### Distance to the site's neighbours, change in volume per atom and substitution energy for point defects in crystals that contain oxygen

Calculated values of distance to the site's neighbours, change in volume per atom and substitution energy are reported here for 11 point defects in crystals that contain oxygen. They were obtained with SevenNet at the SevenNet-0 level.

| crystal | crystal structure | defect | mean distance to neighbours (Å) | change in volume (%) | substitution energy (eV) |
|---|---|---|---|---|---|
| MgZn5O6 | P3m1 | Cl-doped, cell of 36 atoms | 2.44 | 3.60 | 1.98 |
| HfO2 | P2_1/c | Cu-doped, cell of 24 atoms | 2.15 | -0.47 | 11.69 |
| Ag2O | Pn-3m | Cl-doped, cell of 24 atoms | 2.53 | 5.91 | 0.76 |
| SrRuTeO6 | P312 | F-doped, cell of 27 atoms | 2.27 | 1.41 | -0.86 |
| ZrHf2TiO8 | I-4 | Sc-doped, cell of 24 atoms | 2.25 | 1.23 | 2.49 |
| Ta2O5 | Cmmm | Cl-doped, cell of 28 atoms | 2.49 | 3.11 | 2.79 |
| SrCa4O5 | C2/m | S-doped, cell of 30 atoms | 2.67 | 4.28 | 2.97 |
| K2TaNbO6 | Pmm2 | Hf-doped, cell of 40 atoms | 2.10 | 0.99 | -0.26 |
| SnSiO4 | Cmmm | P-doped, cell of 24 atoms | 2.26 | 13.09 | 5.68 |
| ZnCdO2 | P3m1 | F-doped, cell of 32 atoms | 2.26 | 1.48 | -0.84 |
| LiLaTi2O6 | Pmm2 | Nb-doped, cell of 40 atoms | 2.02 | 0.32 | 1.62 |

Across the table, the substitution energy is highest for Cu-doped HfO2 (11.69 eV) and lowest for F-doped SrRuTeO6 (-0.86 eV). For the crystals considered here, knowing the substitution energy gives little indication of the change in volume per atom. The defect energies correspond to neutral defects, referenced to the pure elements for any atoms added or removed.